The table lists the maximum atomic spin moment and volume per atom of 8 crystals of four elements, which we calculate with PBE+U in VASP. Only the mean atomic mass derives from the formula itself, not from the calculations.

```
crystal,structure,mean atomic mass (u),max. spin moment of an atom (μB),volume per atom (Å³)
Zn2CoNiO4,C2/m,39.05,2.70,9.91
Sr3VCr2O9,P6_3/mmc,37.45,2.45,12.09
Ca2YFe3O8,P4/mmm,33.18,4.17,12.50
Co2NiBi6O18,P321,63.65,1.74,13.12
SrNi2S3O9,P2_1,29.68,1.81,14.12
RbNaCrO3,Cmcm,34.74,2.13,15.10
Rb2MnW3O12,R-3m,53.85,3.00,15.15
Sr2FeGe2O7,P-42_1m,40.69,3.71,15.69
```

No consistent trend links the volume per atom to the maximum atomic spin moment among the crystals listed. Of all crystals listed, Ca2YFe3O8 shows the largest maximum atomic spin moment, at 4.17 μB, while Co2NiBi6O18 shows the smallest, at 1.74 μB.